Listed below are 10 crystals of space group Cm that contain nitrogen. Their band gap and volume per atom were calculated in GPAW 26.7.0 with PBE.

```
crystal     band gap (eV)  volume per atom (Å³)
Al3InN4               2.1                 11.92
ZrHf2Ti2N5            0.0                 11.07
Al2B3N5               2.6                  8.96
HfSi3Ge2N8            1.4                 10.03
Al2GaInN4             1.6                 12.33
B2PN                  1.9                  8.69
YAl2N3                2.4                 12.87
HfGeN2O               2.3                 16.11
Al2In4P3N3            0.0                 18.78
TaNbN2                0.0                 10.90
```

Al2In4P3N3 tops the table in volume per atom with 18.78 Å³, and B2PN comes last with 8.69 Å³. No clear link between volume per atom and band gap appears here. The 3 crystals that contain indium have a mean volume per atom of 14.34 Å³, the others 11.23 Å³.